Computed gap between filled and empty levels and maximum atomic spin moment, nitrogen interstitials

For 12 nitrogen interstitials, the table gives the gap between filled and empty levels and maximum atomic spin moment as calculated with PBEsol in VASP 6.6.1.

| crystal | crystal structure | defect | gap between filled and empty levels (eV) | max. spin moment of an atom (μB) |
|---|---|---|---|---|
| AlN | wurtzite | N interstitial, cell of 37 atoms | 0.16 | 0.381 |
| Hf2N2O | I4/mmm | N interstitial, cell of 26 atoms | 0.61 | 0.370 |
| ScAl2In3N6 | Cm | N interstitial, cell of 37 atoms | 0.32 | 0.368 |
| ScGaN2 | P3m1 | N interstitial, cell of 37 atoms | 0.34 | 0.356 |
| Ga2InN3 | P3m1 | N interstitial, cell of 25 atoms | 0.00 | 0.340 |
| Al2GaInN4 | P-42m | N interstitial, cell of 33 atoms | 0.60 | 0.306 |
| Mg3NF3 | Pm-3m | N interstitial, cell of 29 atoms | 0.00 | 0.300 |
| ScInN2 | P-6m2 | N interstitial, cell of 33 atoms | 0.04 | 0.298 |
| Sc2Ga5InN8 | P-42m | N interstitial, cell of 33 atoms | 0.62 | 0.272 |
| Hf2SN2 | Immm | N interstitial, cell of 26 atoms | 0.36 | 0.264 |
| Al6P5N | P31m | N interstitial, cell of 37 atoms | 0.23 | 0.247 |
| Al2GaN3 | P-3m1 | N interstitial, cell of 25 atoms | 0.00 | 0.203 |

Across the table, gap between filled and empty levels and maximum atomic spin moment vary without a clear pattern between them.